### Table of volume per atom, formation energy and density of states near the Fermi level for crystals that contain cobalt

The table lists the volume per atom, formation energy and density of states near the Fermi level of 6 crystals that contain cobalt, calculated with PBEsol in VASP.

```
crystal,volume per atom (Å³),formation energy (eV/atom),DOS within 0.2 eV of the Fermi level (states/eV per atom)
CoNiTe2 (R-3m),17.5,0.02,0.9
CoAsO3 (R3c),10.3,-1.03,0.2
TiCo2IrSi4 (Pm),12.3,-0.51,0.7
Nb3Co (Pm-3n),15.7,-0.06,0.9
Sc2CoSiP4 (P-6m2),19.5,-0.22,0.8
ScTiCo4 (F-43m),12.2,-0.35,1.1
```

On the whole, the volume per atom is larger where the formation energy is higher, although the tendency is not strict. The tendency does not hold for CoNiTe2 compared with Sc2CoSiP4. With formation energy values of 0.02 eV/atom and -0.22 eV/atom, their volumes per atom are 17.5 Å³ and 19.5 Å³, so the volume per atom of CoNiTe2 is smaller. Values of the volume per atom range from 10.3 Å³ for CoAsO3 to 19.5 Å³ for Sc2CoSiP4.